The table below lists the c-axis phonon-limited resistivity at 300 K and elastic constant C33 of 13 crystals of space group I4mm, all calculated with PBEsol in the unnamed code.

| crystal | c-axis phonon-limited resistivity at 300 K (μΩ cm) | C33 (GPa) |
|---|---|---|
| TiTaNbC3 | 15.1 | 683.66 |
| HfTi2C2N | 16.2 | 593.94 |
| ZrHfAlN3 | 144.9 | 506.04 |
| TiAlCu | 20.3 | 183.60 |
| AlNiAg | 8.8 | 175.40 |
| LaGa3Pt | 35.2 | 150.32 |
| SrNiGe3 | 24.8 | 142.59 |
| BaAl2AuGe | 69.6 | 108.50 |
| CaZn3Ga | 11.0 | 100.37 |
| BaIn2AuGe | 50.4 | 91.18 |
| SrMg2InSn | 28.9 | 88.09 |
| BaAl3Cu | 29.3 | 86.38 |
| SrMg2AlIn | 16.7 | 64.18 |

For the elastic constant C33, the extremes are TiTaNbC3 (683.66 GPa) and SrMg2AlIn (64.18 GPa), the former being the highest and the latter the lowest. In this table there is no clear relation between the c-axis phonon-limited resistivity at 300 K and the elastic constant C33. Averaged over the 3 crystals that contain titanium, the elastic constant C33 is 487.07 GPa. For the remaining crystals it is 151.31 GPa.